### Table of band gap, volume per atom and formation energy, crystals of space group P-43m

Listed here are 11 crystals of space group P-43m together with their band gap, volume per atom and formation energy, each calculated with TPSS in VASP 6.6.1.

| crystal | band gap (eV) | volume per atom (Å³) | formation energy (eV/atom) |
|---|---|---|---|
| Mo3SiC4 | 0.00 | 12.289 | 0.458 |
| Cu3PSe4 | 0.00 | 21.075 | -0.039 |
| Cu3AsSe4 | 0.00 | 22.005 | -0.066 |
| Pt4Si3Ge5 | 0.00 | 17.610 | -0.295 |
| Al4SbAs3 | 0.83 | 24.821 | -0.371 |
| NbCu3S4 | 1.71 | 21.149 | -0.513 |
| TaCu3S4 | 1.99 | 21.237 | -0.537 |
| Zn4TeSe3 | 1.18 | 24.745 | -0.594 |
| AlB3N4 | 3.62 | 7.062 | -0.976 |
| Li3NbS4 | 2.90 | 28.834 | -1.149 |
| Al3BN4 | 3.35 | 9.319 | -1.188 |

On the whole, the band gap is smaller where the formation energy is higher, though the tendency is not strict. NbCu3S4 and Zn4TeSe3 run against this tendency. NbCu3S4 has the higher formation energy of the two (-0.513 eV/atom against -0.594 eV/atom), yet its band gap is larger (1.71 eV against 1.18 eV). Of the crystals in the table, 3 contain aluminium. Their mean band gap is 2.60 eV, while that of the other crystals is 0.97 eV.